This table collects calculated mean nearest-neighbour distance, band gap and effective hole mass for 6 sheets that contain iodine, obtained with r2SCAN as implemented in the unnamed plane-wave code.

<table>
<tr><th>crystal</th><th>mean nearest-neighbour distance (Å)</th><th>band gap (eV)</th><th>hole mass (mₑ)</th></tr>
<tr><td>LaTe2I2</td><td>2.9695</td><td>1.35</td><td>3.7</td></tr>
<tr><td>YTe2I2</td><td>2.8752</td><td>1.26</td><td>3.2</td></tr>
<tr><td>ZrTe2I2</td><td>2.8579</td><td>1.29</td><td>1.9</td></tr>
<tr><td>HfTe2I2</td><td>2.8435</td><td>1.41</td><td>2.0</td></tr>
<tr><td>Zr4IN4Cl3</td><td>2.3325</td><td>2.23</td><td>0.5</td></tr>
<tr><td>Zr8IBrN8Cl6</td><td>2.3229</td><td>2.24</td><td>0.5</td></tr>
</table>

In general, a larger effective hole mass goes with a larger mean nearest-neighbour distance in this table, though not in every case. This does not hold for HfTe2I2 and ZrTe2I2. The effective hole mass of HfTe2I2 is larger (2.0 mₑ against 1.9 mₑ), while its mean nearest-neighbour distance is smaller (2.8435 Å against 2.8579 Å). Averaged over the 3 crystals that contain zirconium, the effective hole mass is 1.0 mₑ, compared with 3.0 mₑ for the rest.